We calculated the density of states near the Fermi level and work function of 13 films with (10-10) faces. The method was PBE, and the program was PySCF 2.15.1. The results are in the table.

```
crystal	crystal structure	film	DOS within 0.2 eV of the Fermi level (states/eV per atom)	work function (eV)
PtRu3(10-10)	–	9 Å, Pt at the surface	1.279	5.56
Pd3Te4Cl2(10-10)	–	11 Å, Cl at the surface	0.329	6.00
AuSn(10-10)	–	12 Å, Sn at the surface	0.524	4.22
ReB2(10-10)	P6_3/mmc	10.1 Å	0.278	4.87
Pd3P2Te4(10-10)	–	11 Å, P at the surface	0.493	5.20
Ru(10-10)	–	9 Å, Ru at the surface	1.220	4.83
NbN(10-10)	–	8 Å, Nb at the surface	0.459	3.61
AgPd5(10-10)	–	14 Å, Ag at the surface	1.855	4.74
TaNb2N3(10-10)	–	8 Å, Ta at the surface	0.476	3.98
Al5Mo(10-10)	P6_322	4.3 Å	0.671	4.40
Au3PdSn2(10-10)	–	12 Å, Pd at the surface	0.427	4.67
Pd(10-10)	–	14 Å, Pd at the surface	2.133	5.04
Pd3Te4I2(10-10)	–	11 Å, I at the surface	0.293	5.15
```

Knowing the density of states near the Fermi level did not help to predict the work function here. The two were not clearly related. Of all the crystals, Pd(10-10) reached the highest density of states near the Fermi level: 2.133 states/eV per atom. ReB2(10-10) had the lowest density of states near the Fermi level: 0.278 states/eV per atom. The 3 crystals that contain tellurium had a mean density of states near the Fermi level of 0.372 states/eV per atom. The others averaged 0.932 states/eV per atom.